## Maximum atomic spin moment and volume per atom of crystals that contain vanadium

The maximum atomic spin moment and volume per atom below are computed values. We got them with PBE+U in VASP 6.6.1, for 15 crystals that contain vanadium. The mean atomic mass is here for reference. It's fixed by the formula, not computed.

```json
[
  {"crystal": "VZnTlO4", "structure": "P2_1", "max. spin moment of an atom (μB)": 0.00, "mean atomic mass (u)": 55, "volume per atom (Å³)": 17.7},
  {"crystal": "Ta2VFeO8", "structure": "Imm2", "max. spin moment of an atom (μB)": 4.30, "mean atomic mass (u)": 50, "volume per atom (Å³)": 11.5},
  {"crystal": "VNi2BiO6", "structure": "Cmcm", "max. spin moment of an atom (μB)": 1.78, "mean atomic mass (u)": 47, "volume per atom (Å³)": 13.5},
  {"crystal": "Sr2LuV3O8", "structure": "P4mm", "max. spin moment of an atom (μB)": 1.87, "mean atomic mass (u)": 45, "volume per atom (Å³)": 13.0},
  {"crystal": "V2MnCd2O8", "structure": "Cmce", "max. spin moment of an atom (μB)": 4.60, "mean atomic mass (u)": 39, "volume per atom (Å³)": 13.6},
  {"crystal": "Sr5MgV3O12", "structure": "P31m", "max. spin moment of an atom (μB)": 1.02, "mean atomic mass (u)": 38, "volume per atom (Å³)": 13.6},
  {"crystal": "K2V3TlF12", "structure": "R-3m", "max. spin moment of an atom (μB)": 1.90, "mean atomic mass (u)": 37, "volume per atom (Å³)": 17.3},
  {"crystal": "V5AgO8", "structure": "Pmna", "max. spin moment of an atom (μB)": 1.95, "mean atomic mass (u)": 35, "volume per atom (Å³)": 11.9},
  {"crystal": "RbVOF4", "structure": "Pnma", "max. spin moment of an atom (μB)": 0.00, "mean atomic mass (u)": 33, "volume per atom (Å³)": 17.3},
  {"crystal": "V2Zn2CoO8", "structure": "C2/c", "max. spin moment of an atom (μB)": 2.70, "mean atomic mass (u)": 32, "volume per atom (Å³)": 10.6},
  {"crystal": "V2MnO3F3", "structure": "Pmn2_1", "max. spin moment of an atom (μB)": 4.46, "mean atomic mass (u)": 29, "volume per atom (Å³)": 11.8},
  {"crystal": "V7MnO12F4", "structure": "Amm2", "max. spin moment of an atom (μB)": 4.54, "mean atomic mass (u)": 28, "volume per atom (Å³)": 11.3},
  {"crystal": "KVOF3", "structure": "C2/m", "max. spin moment of an atom (μB)": 1.08, "mean atomic mass (u)": 27, "volume per atom (Å³)": 15.9},
  {"crystal": "Li3V4CuO12", "structure": "C2", "max. spin moment of an atom (μB)": 0.00, "mean atomic mass (u)": 24, "volume per atom (Å³)": 16.3},
  {"crystal": "Li6VCr2F18", "structure": "P-3m1", "max. spin moment of an atom (μB)": 2.03, "mean atomic mass (u)": 20, "volume per atom (Å³)": 10.9}
]
```

Put the maximum atomic spin moment next to the volume per atom. Mostly, when one goes up, the other goes down. Here's an exception. The maximum atomic spin moment of V2MnCd2O8, 4.60 μB, is larger than the 2.03 μB of Li6VCr2F18. Even so, the volume per atom of V2MnCd2O8 is larger: 13.6 Å³, where Li6VCr2F18 has 10.9 Å³. One more case is K2V3TlF12 against Sr5MgV3O12. The maximum atomic spin moment goes 1.90 μB for K2V3TlF12 and 1.02 μB for Sr5MgV3O12. The volume per atom goes 17.3 Å³ for K2V3TlF12 and 13.6 Å³ for Sr5MgV3O12. So K2V3TlF12 has the larger maximum atomic spin moment, but its volume per atom is larger. Now group them. Crystals that contain manganese: 3 of them, mean maximum atomic spin moment 4.53 μB. All the others: mean maximum atomic spin moment 1.55 μB. We cannot tell from these calculations whether each crystal can actually be made. Some exist only on paper.